Each of the 9 films that contain selenium below appears with its mean nearest-neighbour distance and band gap. The values come from calculations with PBEsol in VASP.

```
crystal             crystal structure                     film  mean nearest-neighbour distance (Å)  band gap (eV)
Sn2TeSe(11-20)                   R-3m                   10.8 Å                                2.900          0.000
Te3Se2(100)                         –  11 Å, Se at the surface                                2.807          0.000
GaAgTeSe(010)                      Cm                    7.9 Å                                2.537          0.000
Be4CdSe2S3(11-20)                 R3m                    7.2 Å                                2.113          2.697
GeSb2Te2Se2(10-11)               R-3m                    7.1 Å                                2.661          0.000
SnPb4Se5(110)                  I4/mmm                    9.1 Å                                2.956          0.491
CdSe(10-10)                         –  11 Å, Se at the surface                                2.589          1.132
Cd2SeS(10-10)                  P6_3mc                    7.3 Å                                2.490          1.077
MgZn3Se2S2(11-20)                P3m1                    7.8 Å                                2.340          2.409
```

The table shows a tendency for the band gap to decrease as the mean nearest-neighbour distance increases. One exception involves SnPb4Se5(110) and GaAgTeSe(010). Although SnPb4Se5(110) has the larger mean nearest-neighbour distance, with 2.956 Å against 2.537 Å, its band gap of 0.491 eV is larger than that of GaAgTeSe(010), 0.000 eV. The mean nearest-neighbour distance ranges from 2.113 Å for Be4CdSe2S3(11-20) to 2.956 Å for SnPb4Se5(110).